# Table of density and volume per atom for elemental crystals

The table lists the density and volume per atom of 8 elemental crystals, calculated with rev-vdW-DF2 in VASP.

| crystal | structure | density (g/cm³) | volume per atom (Å³) |
|---|---|---|---|
| W | bcc | 19.15 | 15.94 |
| Lu | bcc | 10.24 | 28.37 |
| Ca | bcc | 1.64 | 40.64 |
| As | Pm-3m | 6.16 | 20.21 |
| Sn | diamond | 5.46 | 36.07 |
| W | fcc | 18.76 | 16.27 |
| Ir | fcc | 22.16 | 14.40 |
| Pt | fcc | 20.99 | 15.43 |

Of the crystals listed, Ca has the largest volume per atom (40.64 Å³) and Ir the smallest (14.40 Å³). The table shows a broad inverse relation between volume per atom and density: a larger volume per atom usually accompanies a lower density. A deviation: Lu has volume per atom 28.37 Å³ and density 10.24 g/cm³, while As has volume per atom 20.21 Å³ and density 6.16 g/cm³. Although the volume per atom of Lu is larger, its density is higher. The crystal Lu has the larger volume per atom, yet it is the denser of the two. This follows from the heavier atoms of Lu: their mean mass is 175 u, against 75 u for As.